Calculated density, band gap and volume per atom for crystals that contain magnesium

We calculate the density, band gap and volume per atom of 12 crystals that contain magnesium with PBE+D3(BJ) in SIESTA 5.4.2 and collect the values in the table below. The formula alone fixes the mean atomic mass, so it is not a calculated result.

```
crystal             density (g/cm³)  band gap (eV)  mean atomic mass (u)  volume per atom (Å³)
MgSe (wurtzite)               3.245            2.7                 51.64                26.421
MgZn3O4 (Cm)                  4.864            1.5                 35.56                12.140
MgZn7O8 (Cm)                  5.254            1.2                 38.12                12.049
Ca2MgF6 (Immm)                3.201            6.7                 24.27                12.591
MgZnSe2 (P-4m2)               4.118            2.0                 61.91                24.962
MgZnCd2Se4 (Pm)               4.846            1.1                 78.80                27.001
MgZnO2 (P4/mmm)               5.216            1.7                 30.42                 9.685
MgCd3O4 (Pm-3m)               7.001            0.0                 53.19                12.617
MgTe (zinc blende)            3.750            2.6                 75.95                33.634
Mg4Cd2Te3Se2S (Cm)            4.134            1.3                 74.57                29.955
CaMg2Bi2 (P-3m1)              5.708            0.6                101.33                29.479
MgZnS10 (C2/m)                2.580            0.7                 34.19                22.003
```

In most pairs of crystals, the one with the larger volume per atom also has the higher mean atomic mass. Ca2MgF6 breaks the pattern relative to MgZn7O8. Its volume per atom is larger (12.591 Å³ against 12.049 Å³), and still its mean atomic mass is lower (24.27 u against 38.12 u).